For each of 8 crystals that contain molybdenum, the Young's modulus, volume per atom and longitudinal speed of sound were calculated using HSE06 as implemented in the unnamed plane-wave code, and the results are collected in the following table.

```
crystal    structure  Young's modulus (GPa)  volume per atom (Å³)  longitudinal speed of sound (km/s)
Nb5WMo4       P4/mmm                 201.50                  16.5                                5.71
VMo3N4         P-3m1                 633.19                   9.5                                9.18
InMoO4          Cmmm                 240.66                  11.9                                7.25
TaMo3N4        P-3m1                 613.08                  10.0                                8.11
VNi4Mo          Pmmm                 255.61                  11.5                                6.38
Al2Ru3Mo3        R32                 266.86                  14.2                                6.42
CrMoP2         P-6m2                 411.21                  13.0                                8.26
VMoSi2C4        P3m1                 198.38                  11.0                                8.38
```

On the whole, the volume per atom tends to be smaller where the longitudinal speed of sound is higher. A comparison of CrMoP2 and VNi4Mo runs against this tendency. CrMoP2 has the higher longitudinal speed of sound of the two (8.26 km/s against 6.38 km/s), while its volume per atom (13.0 Å³) is larger than that of VNi4Mo (11.5 Å³).